The table below lists the band gaps of 20 crystals that contain oxygen, calculated at the PBE level with FLEUR MaX-R8.1. All calculations were carried out on structures that had been relaxed beforehand using PBEsol. The column of mean atomic masses is derived from the formulas and is not a result of the calculations.

```
crystal           structure  band gap (eV)  mean atomic mass (u)
Hf3N2O3                Cmcm          3.299                    76
LuYMgO4                I4mm          3.276                    50
BaLaScO4               I4mm          2.990                    55
TiO2                   C2/m          2.842                    27
YNbSi2O8                I-4          2.822                    30
ScIn3O6                  R3          2.217                    49
Zn2SiSnO6                R3          2.116                    37
MgCdSn2O6                R3          1.811                    47
K2Na2I2O             I4/mmm          1.486                    56
GeSnO3                 Amm2          1.409                    48
Zn2SO                    Cm          1.319                    45
NaCoO2                 R-3m          0.973                    28
CoPdO2                 R-3m          0.000                    49
HfTa2O6               P-3m1          0.000                    71
V2O3                   R-3c          0.000                    30
AuBiSeO                 R3m          0.000                   125
TiWO4                  Cmmm          0.000                    49
Ca2HfRuO6              I4/m          0.000                    46
SrTaO3     cubic perovskite          0.000                    63
Fe2SO                  R-3m          0.000                    40
```

Comparing the band gap with the mean atomic mass, we find no clear trend in this table. Some of these crystals exist only on paper, and calculations of this kind cannot show whether all of them can be made.